# Minimum direct gaps of crystals of space group P3m1

We run HSE06 calculations in VASP on 17 crystals of space group P3m1 and collect their minimum direct gaps in the table below. The geometry comes from another method: we relax each crystal structure with rev-vdW-DF2 before computing anything else. We work out the mean atomic mass from the formula, so it isn't a result of the calculations.

| crystal | mean atomic mass (u) | minimum direct gap (eV) |
|---|---|---|
| PbAs2Se5C | 84.88 | 0.406 |
| Ge2Sb2Se2S3 | 71.43 | 0.545 |
| GaGe2SbSe5 | 81.29 | 0.593 |
| Ge2SnTe2Se | 99.69 | 0.767 |
| TiSn4Se2S8 | 62.48 | 0.799 |
| YGe2SbTe5 | 110.44 | 0.807 |
| GaGe2SbS5 | 55.23 | 0.832 |
| InGe2SbSe5 | 86.30 | 0.885 |
| AlGe2SbSe5 | 76.54 | 0.911 |
| W3MoTe4Se4 | 122.81 | 0.916 |
| TiSn2Se4S2 | 73.92 | 0.934 |
| BAs | 42.87 | 1.088 |
| Mo2Te3Se | 108.95 | 1.244 |
| WMo3Te6Se2 | 116.27 | 1.332 |
| Al2PCl | 30.10 | 1.523 |
| Hf2PtSn2Se10 | 105.28 | 1.528 |
| Mo2TeSeS2 | 77.10 | 1.668 |

If we scan the minimum direct gap column, Mo2TeSeS2 comes out on top and PbAs2Se5C ends up at the bottom. If we plot minimum direct gap against mean atomic mass for these crystals, we get no clear pattern. AlGe2SbSe5 0.911 eV, GaGe2SbSe5 0.593 eV, InGe2SbSe5 0.885 eV: we swap one element down its group, but the minimum direct gap doesn't move in one direction all the way.